Point defects in crystals that contain boron and their computed defect formation energy, maximum shift of a host atom and outward shift of the neighbours

For 10 point defects in crystals that contain boron, we calculated defect formation energy, maximum shift of a host atom and outward shift of the neighbours with MACE-MPA-0+D3(BJ) as implemented in MACE 0.3.16, and the results are collected below.

| crystal | crystal structure | defect | defect formation energy (eV) | max. shift of a host atom (Å) | mean outward shift of neighbours (Å) |
|---|---|---|---|---|---|
| Al2BAs3 | P3m1 | Al vacancy (site 2 of 2), cell of 23 atoms | 2.25 | 0.368 | −0.3 |
| LiBO2 | P2_1/c | O vacancy (3-fold site), cell of 31 atoms | 6.53 | 0.664 | −0.3 |
| B2SbP | P3m1 | P-on-Sb antisite, cell of 36 atoms | −1.81 | 0.236 | −0.2 |
| BAs | wurtzite | B-on-As antisite, cell of 36 atoms | 1.93 | 0.191 | −0.2 |
| BPO4 | I-4 | B vacancy, cell of 47 atoms | 10.87 | 0.152 | 0.0 |
| KBe2BO3F2 | R32 | B vacancy, cell of 35 atoms | 10.78 | 0.139 | 0.1 |
| Na3BN2 | P2_1/c | Na vacancy (4-fold site), cell of 23 atoms | 1.34 | 0.435 | 0.1 |
| AlBN2 | Cm | B vacancy (site 2 of 3), cell of 35 atoms | 5.18 | 0.272 | 0.2 |
| AlB2P3 | Cmc2_1 | P-on-B antisite, cell of 72 atoms | 1.09 | 0.209 | 0.2 |
| Ga3InB2P6 | P3m1 | P vacancy (site 5 of 6), cell of 35 atoms | 1.95 | 0.936 | 0.2 |

Knowing the maximum shift of a host atom of a crystal here tells you little about its defect formation energy. The maximum shift of a host atom runs from 0.139 Å for the B vacancy in KBe2BO3F2 up to 0.936 Å for the P vacancy in Ga3InB2P6. Defect energies here are for neutral defects, with atoms taken from or given to the pure elements.